Below are formation energy and minimum optical phonon frequency of 14 crystals of three elements, calculated with MACE-MPA-0 using MACE.

| crystal | structure | formation energy (eV/atom) | min. optical phonon at Γ (cm⁻¹) |
|---|---|---|---|
| Al2B3As5 | C2 | -0.003 | 108 |
| Ni3Au2Sb2 | Cm | -0.081 | 65 |
| InNi6Sn | P-6m2 | -0.126 | 88 |
| Mn2Ni3Pd3 | P-4m2 | -0.140 | 103 |
| BaMgGa4 | Pmmm | -0.243 | 26 |
| TaNi2Si2 | I4/mmm | -0.494 | 72 |
| NbNiPt | Imm2 | -0.506 | 119 |
| CuSnO2 | I4mm | -1.031 | 133 |
| Er3InN | Pm-3m | -1.042 | 88 |
| ZrSeO | half-Heusler | -1.465 | -205 |
| Lu2ZnS4 | spinel | -1.696 | 48 |
| SiCO4 | P2_1 | -1.946 | 32 |
| TiCO4 | I4_1/amd | -2.104 | 124 |
| ErNbO2 | R-3m | -2.324 | 93 |

Minimum optical phonon frequency does not follow formation energy in any clear way here. The table gives the phonon frequencies. Imaginary frequencies are written with a minus sign, and their presence means this form of the structure is not stable.